# Crystals with the rock-salt structure compared by elastic constant C12, elastic constant C44, Young's modulus and Fermi velocity

Below are the elastic constant C12, elastic constant C44, Young's modulus and Fermi velocity of 9 crystals with the rock-salt structure. Each value was computed with PBEsol in SIESTA.

| crystal | C12 (GPa) | C44 (GPa) | Young's modulus (GPa) | mean Fermi velocity (×10⁵ m/s) |
|---|---|---|---|---|
| YTe | 15 | 8.35 | 69.16 | 8.033 |
| YBi | 18 | 22.31 | 90.08 | 7.524 |
| ScS | 30 | 35.89 | 152.58 | 7.649 |
| ZrSi | 35 | 21.54 | 129.64 | 4.495 |
| ZrC | 105 | 158.19 | 420.09 | 5.642 |
| ZnS | 61 | 54.44 | 144.00 | 3.369 |
| VN | 170 | 134.25 | 446.04 | 4.515 |
| ZrGe | 37 | 25.66 | 138.56 | 4.717 |
| NiO | 140 | 38.87 | 133.24 | 3.517 |

Sorted by Fermi velocity, the crystals fall roughly into the reverse order by elastic constant C12. A higher Fermi velocity usually comes with a lower elastic constant C12. ZrC and ZrSi run against this tendency. Although the Fermi velocity of ZrC is higher, 5.642 ×10⁵ m/s as against 4.495 ×10⁵ m/s, its elastic constant C12 (105 GPa) is higher than that of ZrSi (35 GPa).